### Calculated effective electron mass, minimum direct gap and layer spacing for sheets that contain tellurium

The table lists effective electron mass, minimum direct gap and layer spacing for 10 sheets that contain tellurium, calculated with rev-vdW-DF2 in VASP 6.6.1.

```
crystal	electron mass (mₑ)	minimum direct gap (eV)	layer spacing (Å)
Sb4Te4SeS	0.11	0.371	9.9224
Sn2BiSb3Te8	0.10	0.381	13.9095
SnBiSbTe4	0.10	0.437	13.9683
BiSb5Te9	0.08	0.440	10.2082
BiSb3Te6	0.08	0.458	10.2398
Bi3SbTe6	0.08	0.525	10.2913
BiSbTeSe2	0.09	0.567	9.7525
ZnSnTe2	0.34	0.717	8.3858
Ga3In3Te2Se4	0.13	0.966	8.4874
In6TeSe2S3	0.17	0.992	8.4136
```

- Among these crystals, In6TeSe2S3 has the largest minimum direct gap, 0.992 eV, and Sb4Te4SeS has the smallest, 0.371 eV.
- In most pairs of crystals, the one with the larger minimum direct gap has the smaller layer spacing.
- The comparison of Bi3SbTe6 with Sb4Te4SeS runs against the tendency: the minimum direct gap of Bi3SbTe6 is larger (0.525 eV against 0.371 eV), whereas its layer spacing is larger (10.2913 Å against 9.9224 Å).
- Of the crystals in the table, 7 contain antimony. Their mean minimum direct gap is 0.454 eV, against 0.892 eV for the others.
- For SnBiSbTe4 and BiSb5Te9, the minimum direct gap is nearly equal (0.437 eV against 0.440 eV), whereas the layer spacing differs markedly (13.9683 Å against 10.2082 Å).